**Maximum zone-centre phonon frequency without LO shift, band gap, mean nearest-neighbour distance and refractive index for a set of crystals that contain zirconium**

The maximum zone-centre phonon frequency without LO shift, band gap, mean nearest-neighbour distance and refractive index given here for 6 crystals that contain zirconium were calculated, with PBE as the method and VASP as the code.

```json
[
  {"crystal": "ZrCoBi (half-Heusler)", "max. phonon at Γ, no LO shift (cm⁻¹)": 210.2, "band gap (eV)": 1.0, "mean nearest-neighbour distance (Å)": 2.69, "long-wavelength refractive index": 4.57},
  {"crystal": "Zr2SiSnO8 (I-4m2)", "max. phonon at Γ, no LO shift (cm⁻¹)": 901.3, "band gap (eV)": 3.4, "mean nearest-neighbour distance (Å)": 1.86, "long-wavelength refractive index": 2.13},
  {"crystal": "Ce2ZrO6 (I4/mmm)", "max. phonon at Γ, no LO shift (cm⁻¹)": 595.4, "band gap (eV)": 1.9, "mean nearest-neighbour distance (Å)": 2.30, "long-wavelength refractive index": 2.70},
  {"crystal": "Zr2SiGeO8 (Cmm2)", "max. phonon at Γ, no LO shift (cm⁻¹)": 800.3, "band gap (eV)": 2.5, "mean nearest-neighbour distance (Å)": 1.89, "long-wavelength refractive index": 2.19},
  {"crystal": "BaSrZr2O6 (Imm2)", "max. phonon at Γ, no LO shift (cm⁻¹)": 761.2, "band gap (eV)": 3.5, "mean nearest-neighbour distance (Å)": 2.22, "long-wavelength refractive index": 2.18},
  {"crystal": "ZrTiO4 (P-4m2)", "max. phonon at Γ, no LO shift (cm⁻¹)": 652.7, "band gap (eV)": 2.4, "mean nearest-neighbour distance (Å)": 1.99, "long-wavelength refractive index": 2.62}
]
```

At the top of the range in band gap sits BaSrZr2O6 with 3.5 eV, and at the bottom ZrCoBi with 1.0 eV. As a rule, the band gap tends to be smaller where the refractive index is higher. Against the tendency, the band gap of BaSrZr2O6 is larger than that of Zr2SiSnO8 (3.5 eV against 3.4 eV), even though BaSrZr2O6 has the higher refractive index (2.18 against 2.13). The band gaps here come from PBE, which usually gives smaller values than measurement. These results say nothing about whether every crystal listed can actually be made. Some of them exist only on paper.